Band gap, electron affinity and ionisation energy of films that contain sodium

The table below lists band gap, electron affinity and ionisation energy for 13 films that contain sodium, calculated with HSE06@PBE in GPAW 26.7.0. All structures had first been relaxed using PBEsol.

| crystal | crystal structure | film | band gap (eV) | electron affinity (eV) | ionisation energy (eV) |
|---|---|---|---|---|---|
| NaGaTe2(101) | I4/mcm | 15.5 Å | 1.2 | 4.03 | 5.25 |
| NaBiS2(100) | Fdd2 | 9.9 Å | 1.4 | 3.76 | 5.16 |
| Na3AgO2(111) | – | 13 Å, Ag at the surface | 1.5 | 4.05 | 5.58 |
| NaSb(001) | P2_1/c | 5.5 Å | 1.7 | 2.25 | 3.94 |
| Na3LiS4(11-20) | P-6m2 | 10.8 Å | 2.2 | 2.66 | 4.86 |
| NaInSe2(11-20) | R-3m | 7.9 Å | 2.6 | 3.38 | 6.02 |
| KNaSe(110) | half-Heusler | 12.9 Å | 2.7 | 1.96 | 4.62 |
| Na2S(001) | Pnma | 16.6 Å | 2.9 | 1.78 | 4.68 |
| NaLiY2Se4(010) | C2/m | 8.1 Å | 3.1 | 2.48 | 5.54 |
| NaLi2H3(10-10) | P-3m1 | 5.3 Å | 3.6 | 1.84 | 5.40 |
| Na4H3F(110) | P4/mmm | 11.8 Å | 4.3 | 0.76 | 5.06 |
| NaN3(100) | C2/m | 8.9 Å | 5.4 | 0.89 | 6.30 |
| NaF(110) | rock salt | 9.8 Å | 7.0 | 1.12 | 8.08 |

Crystals with a larger electron affinity tend to have a smaller band gap, though not in every case. For NaInSe2(11-20) and NaSb(001) the order is different: NaInSe2(11-20) has the larger electron affinity (3.38 eV versus 2.25 eV), while its band gap (2.6 eV) is larger than that of NaSb(001) (1.7 eV). NaLiY2Se4(010) likewise does not follow the pattern when set beside KNaSe(110). With 2.48 eV against 1.96 eV, its electron affinity is larger, while its band gap is larger: 3.1 eV for NaLiY2Se4(010) and 2.7 eV for KNaSe(110).